### Crystals of space group R-3 that contain oxygen compared by effective electron mass, band gap, volume per atom and effective hole mass

Calculated values of effective electron mass, band gap, volume per atom and effective hole mass for 7 crystals of space group R-3 that contain oxygen follow. All runs used PBEsol in Quantum ESPRESSO. With PBEsol, calculated band gaps tend to fall short of measured ones.

| crystal | electron mass (mₑ) | band gap (eV) | volume per atom (Å³) | hole mass (mₑ) |
|---|---|---|---|---|
| MgZrB2O6 | 2.363 | 4.298 | 9.87 | 2.20 |
| Y2AlGaO6 | 1.784 | 4.980 | 10.50 | 1.07 |
| YScB2O6 | 1.587 | 4.594 | 10.81 | 1.58 |
| TaNbAg2O6 | 0.450 | 1.406 | 11.89 | 1.72 |
| In6MoO12 | 0.261 | 2.075 | 12.31 | 8.90 |
| Na2NbBiO6 | 0.525 | 1.088 | 12.49 | 3.91 |
| BaZrB2O6 | 1.313 | 4.330 | 13.02 | 3.28 |

Band gap and effective hole mass mostly move in opposite directions here. Compare BaZrB2O6 and TaNbAg2O6: the band gap is 4.330 eV against 1.406 eV, the effective hole mass 3.28 mₑ against 1.72 mₑ, so BaZrB2O6 combines a larger band gap with an effective hole mass that is larger. The band gap ranges from 1.088 eV for Na2NbBiO6 to 4.980 eV for Y2AlGaO6.